**Volume per atom and density for crystals of space group C2/m**

For 11 crystals of space group C2/m, volume per atom and density were calculated with PET-MAD-S 1.6, using UPET. Mean atomic masses come from the formulas, not from the calculations.

```
crystal        volume per atom (Å³)  mean atomic mass (u)  density (g/cm³)
ZrTi3N4                       10.24                 36.36             5.90
Sc2AlGa3In2N8                 10.47                 41.73             6.62
Sr4NbAlO8                     13.66                 42.74             5.20
Ca4NbBiS8                     25.30                 51.33             3.37
TaNO                          13.42                 70.32             8.70
TiAg                          17.02                 77.87             7.60
SrHfRu4Si4                    16.30                 78.27             7.98
ZrZnTl2S4                     23.34                 86.70             6.17
K2SiPbTe4                     33.59                102.99             5.09
Cd2TeSe                       25.72                107.85             6.96
W3Mo2                         15.86                148.68            15.56
```

- A larger volume per atom is mostly found in crystals whose mean atomic mass is higher.
- Compare W3Mo2 and Ca4NbBiS8: the mean atomic mass is higher for W3Mo2 (148.68 u, against 51.33 u), but the volume per atom is smaller (15.86 Å³, against 25.30 Å³).
- The largest volume per atom belongs to K2SiPbTe4 (33.59 Å³), the smallest to ZrTi3N4 (10.24 Å³).
- Among the 3 crystals that contain nitrogen, the mean volume per atom is 11.38 Å³. Among the others it is 21.35 Å³.